For 15 crystals that contain scandium, the transverse speed of sound, shear modulus and Poisson's ratio were calculated with SevenNet-l3i5 using SevenNet. The results are collected in the following table.

<table>
<tr><th>crystal</th><th>structure</th><th>transverse speed of sound (km/s)</th><th>shear modulus (GPa)</th><th>Poisson's ratio</th></tr>
<tr><td>ScTaInC</td><td>P3m1</td><td>2.6</td><td>60.01</td><td>0.294</td></tr>
<tr><td>ScNbO4</td><td>P2_1</td><td>4.1</td><td>83.86</td><td>0.304</td></tr>
<tr><td>Sc2AlN3</td><td>R3</td><td>4.2</td><td>60.89</td><td>0.326</td></tr>
<tr><td>ScAlGaN3</td><td>Imm2</td><td>4.4</td><td>99.10</td><td>0.300</td></tr>
<tr><td>YSc2InN4</td><td>I-4m2</td><td>4.2</td><td>101.38</td><td>0.255</td></tr>
<tr><td>ScInO3</td><td>Cm</td><td>2.7</td><td>39.02</td><td>0.366</td></tr>
<tr><td>LuScSi2O7</td><td>C2</td><td>3.8</td><td>67.54</td><td>0.308</td></tr>
<tr><td>ScGaSi2O7</td><td>C2</td><td>4.2</td><td>67.93</td><td>0.311</td></tr>
<tr><td>YScAl4</td><td>Pmma</td><td>3.3</td><td>38.09</td><td>0.297</td></tr>
<tr><td>ScAlO3</td><td>cubic perovskite</td><td>5.2</td><td>111.62</td><td>0.282</td></tr>
<tr><td>YSc2In2N5</td><td>P-1</td><td>3.8</td><td>87.88</td><td>0.280</td></tr>
<tr><td>Sc3In2N5</td><td>I4/mmm</td><td>4.3</td><td>108.02</td><td>0.262</td></tr>
<tr><td>ScIn3</td><td>Cu3Au type</td><td>1.4</td><td>13.51</td><td>0.393</td></tr>
<tr><td>La2ScAlO6</td><td>R-3</td><td>3.5</td><td>74.67</td><td>0.305</td></tr>
<tr><td>YSc2AlN4</td><td>P2/m</td><td>4.7</td><td>100.98</td><td>0.281</td></tr>
</table>

The Poisson's ratio ranges from 0.255 for YSc2InN4 to 0.393 for ScIn3. On the whole, the Poisson's ratio is lower where the shear modulus is higher, though the tendency is not strict. ScGaSi2O7 and YScAl4 run against this tendency. ScGaSi2O7 has the higher shear modulus of the two (67.93 GPa against 38.09 GPa), yet its Poisson's ratio is higher (0.311 against 0.297). Averaged over the 4 crystals that contain yttrium, the Poisson's ratio is 0.278. For the others the average is 0.314.